Here we look at 17 point defects in crystals that contain barium. Their defect formation energy and outward shift of the neighbours were calculated in SevenNet with SevenNet-l3i5, and the table below shows the results.

<table>
<tr><th>crystal</th><th>crystal structure</th><th>defect</th><th>defect formation energy (eV)</th><th>mean outward shift of neighbours (Å)</th></tr>
<tr><td>Ba2In2O5</td><td>Ima2</td><td>O vacancy (site 1 of 3), cell of 35 atoms</td><td>3.41</td><td>-0.33</td></tr>
<tr><td>BaSrNb2O6</td><td>P4/mmm</td><td>O vacancy (site 2 of 3), cell of 29 atoms</td><td>5.73</td><td>-0.15</td></tr>
<tr><td>BaSrO2</td><td>C2/m</td><td>Sr-on-Ba antisite, −3.6% biaxial strain in the (11-20) plane, cell of 36 atoms</td><td>-0.67</td><td>-0.11</td></tr>
<tr><td>BaNaCeAsO6</td><td>F-43m</td><td>Ce-on-Ba antisite, cell of 40 atoms</td><td>-0.93</td><td>-0.10</td></tr>
<tr><td>BaSb2O6</td><td>P-31m</td><td>O vacancy, cell of 26 atoms</td><td>4.03</td><td>-0.05</td></tr>
<tr><td>Ba2ZrSnO6</td><td>P4/mmm</td><td>O vacancy (next to 2 Sn), cell of 29 atoms</td><td>4.30</td><td>-0.03</td></tr>
<tr><td>Ba2SrTi3O9</td><td>Pm</td><td>Ti-on-Ba antisite (site 2 of 2), cell of 30 atoms</td><td>2.50</td><td>-0.03</td></tr>
<tr><td>BaCaNb2O6</td><td>Amm2</td><td>O vacancy (6-fold site), cell of 29 atoms</td><td>5.96</td><td>-0.03</td></tr>
<tr><td>BaTiO3</td><td>Amm2</td><td>Ba vacancy, cell of 29 atoms</td><td>8.53</td><td>0.04</td></tr>
<tr><td>BaZrO3</td><td>Cmmm</td><td>O vacancy (site 2 of 2), +1.2% biaxial strain in the (110) plane, cell of 29 atoms</td><td>6.42</td><td>0.04</td></tr>
<tr><td>BaAg2SnSe4</td><td>I222</td><td>Ag-on-Sn antisite, cell of 32 atoms</td><td>2.06</td><td>0.06</td></tr>
<tr><td>BaSrRu2O6</td><td>Imm2</td><td>O vacancy (site 1 of 3), cell of 29 atoms</td><td>2.99</td><td>0.08</td></tr>
<tr><td>Ba2LaNbO6</td><td>I4/m</td><td>Ba-on-La antisite, cell of 40 atoms</td><td>4.15</td><td>0.14</td></tr>
<tr><td>BaSrTi2O6</td><td>P4mm</td><td>Ti vacancy (site 1 of 2), cell of 29 atoms</td><td>13.96</td><td>0.14</td></tr>
<tr><td>Ba2ScCuO4</td><td>P4/mmm</td><td>Cu vacancy, cell of 31 atoms</td><td>1.58</td><td>0.20</td></tr>
<tr><td>BaSrF4</td><td>Pmn2_1</td><td>Sr vacancy, cell of 23 atoms</td><td>12.37</td><td>0.25</td></tr>
<tr><td>BaIBr</td><td>–</td><td>I vacancy, sheet, cell of 35 atoms</td><td>1.76</td><td>0.36</td></tr>
</table>

If you compare the defect formation energy with the outward shift of the neighbours, you will not find a consistent pattern in this table.